The table lists the calculated maximum gap near the Fermi level and defect formation energy of 8 point defects in crystals that contain gallium, obtained at the PBEsol level with Quantum ESPRESSO 7.5.

| crystal | crystal structure | defect | max. gap near the Fermi level (eV) | defect formation energy (eV) |
|---|---|---|---|---|
| AlGaIn2P4 | P3m1 | Al-on-In antisite (site 1 of 2), cell of 32 atoms | 0.86 | -0.846 |
| SrLaGaO4 | Imm2 | Ga-on-Sr antisite, −1.5% biaxial strain in the (100) plane, cell of 35 atoms | 1.86 | 4.742 |
| MgGaInO4 | R3m | Mg vacancy, cell of 27 atoms | 1.71 | 9.162 |
| Al2Ga2Sb3P | P-4m2 | H interstitial, cell of 33 atoms | 0.36 | 1.214 |
| Y2ScGaN4 | R3m | O interstitial, cell of 33 atoms | 0.56 | -0.137 |
| GaIn3As2P2 | Pm | As vacancy (next to 1 Ga and 3 In), cell of 31 atoms | 0.46 | 1.799 |
| GaP | zinc blende | Ga interstitial, cell of 33 atoms | 0.59 | 3.702 |
| AlGaF6 | P4/mmm | Al vacancy, cell of 31 atoms | 5.13 | 17.741 |

- The maximum gap near the Fermi level ranged from 0.36 eV for the H interstitial in Al2Ga2Sb3P to 5.13 eV for the Al vacancy in AlGaF6.
- Where the maximum gap near the Fermi level was larger, the defect formation energy was usually higher too.
- Not every pair followed this tendency. The Al-on-In antisite in AlGaIn2P4 had the larger maximum gap near the Fermi level (0.86 eV against 0.46 eV for the As vacancy in GaIn3As2P2), yet its defect formation energy was lower: -0.846 eV against 1.799 eV.

The defects were neutral, and their energies referred to atoms exchanged with the pure elements.